This memo covers 11 point defects in crystals that contain oxygen. For each one the table gives gap between filled and empty levels and outward shift of the neighbours, as calculated with r2SCAN in the unnamed code.

| crystal | crystal structure | defect | gap between filled and empty levels (eV) | mean outward shift of neighbours (Å) |
|---|---|---|---|---|
| Sc2SeO2 | I4/mmm | Sc vacancy, cell of 44 atoms | 0.000 | 0.1 |
| GaInO3 | C2/m | O vacancy (site 1 of 3), cell of 29 atoms | 2.130 | -0.2 |
| BiFeO3 | R3c | Bi vacancy, cell of 39 atoms | 0.000 | 0.2 |
| Rb2SnO2 | P2_12_12_1 | Rb vacancy (4-fold site), cell of 39 atoms | 0.000 | 0.1 |
| Si6GeSnO16 | C2 | O vacancy (site 2 of 8), cell of 23 atoms | 4.222 | -0.3 |
| GaCuO2 | R-3m | Ga vacancy, cell of 27 atoms | 0.000 | 0.2 |
| Mg3Zn2O5 | R-3m | Mg vacancy (site 2 of 2), cell of 39 atoms | 0.000 | 0.1 |
| W4S3O5 | – | O vacancy (site 3 of 4), sheet, cell of 35 atoms | 0.960 | 0.0 |
| TaInO4 | P2/c | O vacancy (next to 1 In and 2 Ta), cell of 23 atoms | 2.551 | -0.1 |
| AlCuO2 | P6_3/mmc | O vacancy, −2.4% biaxial strain in the (0001) plane, cell of 31 atoms | 2.003 | -0.1 |
| ZrHfGe2O8 | I-4 | Ge vacancy (site 2 of 2), cell of 23 atoms | 1.282 | 0.1 |

In most cases a larger gap between filled and empty levels goes along with a smaller outward shift of the neighbours. Compare the O vacancy in TaInO4 with the O vacancy in GaInO3: the O vacancy in TaInO4 has the larger gap between filled and empty levels, 2.551 eV against 2.130 eV, and still its outward shift of the neighbours is larger, -0.1 Å against -0.2 Å.